Mean nearest-neighbour distance, density of states near the Fermi level and density across a set of elemental crystals

What follows is a table of 8 elemental crystals together with their mean nearest-neighbour distance, density of states near the Fermi level and density. The values are not measured but calculated, using optB88-vdW as implemented in SIESTA.

\begin{tabular}{lrrr}
\hline
crystal & mean nearest-neighbour distance (Å) & DOS within 0.2 eV of the Fermi level (states/eV per atom) & density (g/cm³) \\
\hline
Sn (diamond) & 2.8928 & 0.093 & 5.3 \\
Cd (R-3m) & 3.0626 & 0.347 & 8.4 \\
Nb (bcc) & 2.8628 & 1.548 & 8.5 \\
Ru (bcc) & 2.6526 & 2.090 & 11.7 \\
Ta (Pm-3n) & 2.7264 & 1.072 & 16.2 \\
Ta (bcc) & 2.8671 & 1.360 & 16.6 \\
Ir (Fd-3m) & 2.7050 & 1.837 & 20.2 \\
Pt (hcp) & 2.7758 & 1.952 & 20.4 \\
\hline
\end{tabular}

- The density of states near the Fermi level broadly moves against the mean nearest-neighbour distance, so that crystals whose mean nearest-neighbour distance is larger tend to have a density of states near the Fermi level that is lower.
- Compare Nb and Ta (Pm-3n). Although the mean nearest-neighbour distance of Nb is larger (2.8628 Å against 2.7264 Å), its density of states near the Fermi level (1.548 states/eV per atom) is higher than the 1.072 states/eV per atom of Ta (Pm-3n).
- Of the crystals listed, Cd has the largest mean nearest-neighbour distance, 3.0626 Å, and Ru the smallest, at 2.6526 Å.